# Bulk modulus and Fermi velocity of crystals of three elements

Below are 14 crystals of three elements. For each, the table gives bulk modulus and Fermi velocity, calculated with rev-vdW-DF2 in CP2K.

```json
[
  {"crystal": "ZrTaC2", "structure": "R-3m", "bulk modulus (GPa)": 283, "mean Fermi velocity (×10⁵ m/s)": 7.4},
  {"crystal": "ZrTiC2", "structure": "P4/mmm", "bulk modulus (GPa)": 235, "mean Fermi velocity (×10⁵ m/s)": 4.8},
  {"crystal": "TiAlC2", "structure": "P4/mmm", "bulk modulus (GPa)": 217, "mean Fermi velocity (×10⁵ m/s)": 4.3},
  {"crystal": "HfSiC2", "structure": "P-6m2", "bulk modulus (GPa)": 155, "mean Fermi velocity (×10⁵ m/s)": 4.8},
  {"crystal": "Hf2ZnPd", "structure": "Heusler", "bulk modulus (GPa)": 136, "mean Fermi velocity (×10⁵ m/s)": 3.0},
  {"crystal": "Zr2ZnPd", "structure": "Heusler", "bulk modulus (GPa)": 126, "mean Fermi velocity (×10⁵ m/s)": 2.7},
  {"crystal": "LiPd2Ge", "structure": "Heusler", "bulk modulus (GPa)": 121, "mean Fermi velocity (×10⁵ m/s)": 6.9},
  {"crystal": "Si2GeC", "structure": "P-4m2", "bulk modulus (GPa)": 114, "mean Fermi velocity (×10⁵ m/s)": 4.5},
  {"crystal": "LiPd2Sb", "structure": "Heusler", "bulk modulus (GPa)": 104, "mean Fermi velocity (×10⁵ m/s)": 7.4},
  {"crystal": "Mg2ZnAg", "structure": "Heusler", "bulk modulus (GPa)": 57, "mean Fermi velocity (×10⁵ m/s)": 12.9},
  {"crystal": "Cd2TeSe", "structure": "P4/mmm", "bulk modulus (GPa)": 55, "mean Fermi velocity (×10⁵ m/s)": 4.5},
  {"crystal": "Li2InAg", "structure": "F-43m", "bulk modulus (GPa)": 45, "mean Fermi velocity (×10⁵ m/s)": 10.3},
  {"crystal": "TaCdSe2", "structure": "P-6m2", "bulk modulus (GPa)": 44, "mean Fermi velocity (×10⁵ m/s)": 4.1},
  {"crystal": "CuSnO2", "structure": "P4mm", "bulk modulus (GPa)": 41, "mean Fermi velocity (×10⁵ m/s)": 4.3}
]
```

Bulk modulus and Fermi velocity do not follow each other in any clear way in this set. Bulk modulus spans from 41 GPa for CuSnO2 to 283 GPa for ZrTaC2. So ZrTaC2 has the highest bulk modulus and CuSnO2 the lowest bulk modulus.